### Outward shift of the neighbours and density of states near the Fermi level of point defects in crystals that contain titanium

This table covers 6 point defects in crystals that contain titanium. For each crystal it gives the outward shift of the neighbours and density of states near the Fermi level. The values come from calculations with PBEsol, run in Quantum ESPRESSO 7.5.

```
crystal  crystal structure                                               defect  mean outward shift of neighbours (Å)  DOS within 0.4 eV of the Fermi level (states/eV per atom)
Ti3InN4              Pm-3m  N vacancy (next to 2 In and 4 Ti), cell of 31 atoms                                 -0.07                                                      0.455
TiSi                  Pnma                         Si vacancy, cell of 31 atoms                                 -0.02                                                      0.551
TiMoN2            P6_3/mmc                  Ti-on-Mo antisite, cell of 32 atoms                                 -0.01                                                      0.550
ZrTiCN                 R3m                    N-on-C antisite, cell of 28 atoms                                  0.01                                                      0.300
HfTi2N3              P-3m1                         Hf vacancy, cell of 23 atoms                                  0.06                                                      0.342
Ti3CN2                Immm           Ti vacancy (site 1 of 2), cell of 29 atoms                                  0.07                                                      0.270
```

The table shows a tendency. The outward shift of the neighbours mostly falls as the density of states near the Fermi level grows. Compare the Si vacancy in TiSi with the N vacancy in Ti3InN4. The density of states near the Fermi level is higher for the Si vacancy in TiSi (0.551 states/eV per atom against 0.455 states/eV per atom). The outward shift of the neighbours is larger for the Si vacancy in TiSi (-0.02 Å against -0.07 Å). This runs against the tendency.